For 11 crystals of two elements, the formation energy and minimum optical phonon frequency were calculated with PBE using SIESTA, and the values are given below. Unlike the other columns, the mean atomic mass follows directly from the formula.

| crystal | structure | formation energy (eV/atom) | mean atomic mass (u) | min. optical phonon at Γ (cm⁻¹) |
|---|---|---|---|---|
| Ta7Nb | Im-3m | 0.01 | 170 | 88 |
| WN | WC type | -0.27 | 99 | 452 |
| AuHg | NiAs type | 0.02 | 199 | 69 |
| LiAl3 | Cu3Au type | -0.10 | 22 | 212 |
| ZrTa | P-3m1 | 0.26 | 136 | -87 |
| TiTa2 | P-3m1 | 0.04 | 137 | 82 |
| Hf3Zn | Pmm2 | -0.01 | 150 | 55 |
| Fe3Pd | Cu3Au type | 0.05 | 68 | 161 |
| NiCu | R-3m | 0.03 | 61 | 125 |
| In2Cd | antifluorite | 0.05 | 114 | 81 |
| Fe3Ag | Cu3Au type | 0.34 | 69 | 176 |

- A tendency is seen for the mean atomic mass to fall as the minimum optical phonon frequency rises: a higher minimum optical phonon frequency mostly goes with a lower mean atomic mass.
- An exception is found in Ta7Nb and ZrTa: the minimum optical phonon frequency of Ta7Nb is higher (88 cm⁻¹ against -87 cm⁻¹), yet its mean atomic mass is higher (170 u against 136 u).
- A deviation of the same kind is observed for WN relative to NiCu. The minimum optical phonon frequency of WN is higher, at 452 cm⁻¹ against 125 cm⁻¹, but a higher mean atomic mass is obtained for it (99 u against 61 u).
- The 3 crystals that contain tantalum have a mean minimum optical phonon frequency of 28 cm⁻¹. For the others, the mean is 166 cm⁻¹.

Negative values in the phonon table denote imaginary frequencies, which indicate that the structure is not stable in this form.